This table holds calculated values, not measured ones: the density of states near the Fermi level and defect formation energy of 10 point defects in crystals that contain silicon, obtained with PBEsol in SIESTA.

| crystal | crystal structure | defect | DOS within 0.4 eV of the Fermi level (states/eV per atom) | defect formation energy (eV) |
|---|---|---|---|---|
| NaAlSi | P4/nmm | H interstitial, +0.75% biaxial strain in the (001) plane, cell of 25 atoms | 0.17 | 0.4 |
| Zr2V2SiGe | P4mm | V interstitial, cell of 25 atoms | 0.56 | 4.6 |
| TaSi2 | P6_422 | C interstitial, cell of 28 atoms | 0.29 | 3.6 |
| Si8GeC7 | Cm | C vacancy (site 1 of 7), cell of 31 atoms | 0.09 | 2.5 |
| YNbBe2Si2 | P-3m1 | Si-on-Nb antisite, +2% biaxial strain in the (0001) plane, cell of 24 atoms | 0.32 | 3.2 |
| TiSi | Cmmm | Si-on-Ti antisite, +0.8% biaxial strain in the (010) plane, cell of 32 atoms | 0.60 | −0.1 |
| ZrTi3Si8 | Amm2 | Si vacancy (next to 4 Si and 4 Ti), cell of 35 atoms | 0.30 | 1.6 |
| ZrTiSi4 | P2/c | O interstitial, cell of 37 atoms | 0.33 | −1.6 |
| Si4Ge3C | Amm2 | Ge vacancy (site 2 of 2), cell of 31 atoms | 0.20 | 0.4 |
| WSiGe | Cmmm | Ge vacancy, cell of 35 atoms | 0.28 | 1.4 |

The highest density of states near the Fermi level in the table belongs to the Si-on-Ti antisite in TiSi, at 0.60 states/eV per atom, and the lowest to the C vacancy in Si8GeC7, at 0.09 states/eV per atom. If I sort the crystals by defect formation energy, the densities of states near the Fermi level show no clear pattern along the list. The defects are neutral, and their energies are for atoms exchanged with the pure elements.